## Table of band gap and net spin moment per atom for crystals of two elements

Below are the band gap and net spin moment per atom of 6 crystals of two elements. They were calculated with PBE. The program was GPAW. Before these calculations, the structures were relaxed with another method. That method was rVV10. The mean atomic mass is not a result of the calculations. It follows from the formula of each crystal.

```
crystal         mean atomic mass (u)  band gap (eV)  net moment per atom (μB)
MnCl3 (P3_212)                  40.3          0.243                       1.0
MnCl2 (R-3m)                    41.9          1.945                       0.0
VSe2 (P-3m1)                    69.6          0.000                       0.3
CrSe2 (P-3m1)                   70.0          0.000                       0.7
MnBr2 (R-3m)                    71.6          1.755                       0.0
MnI2 (C2/m)                    102.9          1.381                       0.0
```

As a rule, a larger band gap goes with a smaller net spin moment per atom in this table. MnCl3 and VSe2 form an exception. MnCl3 has the larger band gap of the two, with 0.243 eV against 0.000 eV. Its net spin moment per atom, however, is larger, with 1.0 μB against 0.3 μB.